# Calculated surface energy, density of states near the Fermi level and work function of films with (111) faces

The table lists 14 films with (111) faces with their surface energy, density of states near the Fermi level and work function. We calculate all values with PBEsol in VASP.

\begin{tabular}{lrrrrr}
\hline
crystal & crystal structure & film & surface energy (J/m²) & DOS within 0.2 eV of the Fermi level (states/eV per atom) & work function (eV) \\
\hline
Sn(111) & fcc & 13.7 Å & 0.4 & 0.52 & 3.90 \\
AuSn2(111) & fluorite & 3.9 Å & 0.5 & 0.57 & 4.25 \\
In(111) & bcc & 6.4 Å & 0.5 & 0.51 & 4.01 \\
CaCd3(111) & Cu3Au type & 10.5 Å & 0.6 & 0.60 & 3.35 \\
AcH2(111) & fluorite & 13.5 Å & 0.7 & 0.33 & 2.46 \\
ZnAg3(111) & Cu3Au type & 4.6 Å & 0.9 & 0.33 & 4.63 \\
Al3Cu(111) & Cu3Au type & 4.5 Å & 1.0 & 0.68 & 4.30 \\
MgPd3(111) & Cu3Au type & 6.8 Å & 1.5 & 1.12 & 4.75 \\
Zr3Cd(111) & Cu3Au type & 10.1 Å & 1.7 & 1.20 & 4.11 \\
Pd(111) & fcc & 4.5 Å & 1.7 & 2.38 & 5.36 \\
Be2B(111) & antifluorite & 7.9 Å & 1.9 & 0.17 & 4.17 \\
TiPd3(111) & Cu3Au type & 6.7 Å & 2.0 & 0.48 & 5.02 \\
Co(111) & fcc & 10.0 Å & 2.5 & 1.12 & 5.20 \\
TiCo3(111) & Cu3Au type & 8.2 Å & 2.6 & 1.08 & 4.91 \\
\hline
\end{tabular}

At the top of the surface energy scale stands TiCo3(111), with 2.6 J/m². At the bottom stands Sn(111), with 0.4 J/m². As a rule, a larger work function comes with a higher surface energy. The rule is a tendency, not a law. Zr3Cd(111) has a work function of 4.11 eV and a surface energy of 1.7 J/m². ZnAg3(111) has a larger work function, 4.63 eV. Its surface energy, 0.9 J/m², is nonetheless lower. This pair goes against the trend. AuSn2(111) and Be2B(111) match closely in work function, at 4.25 eV and 4.17 eV. In surface energy they differ clearly, with 0.5 J/m² and 1.9 J/m².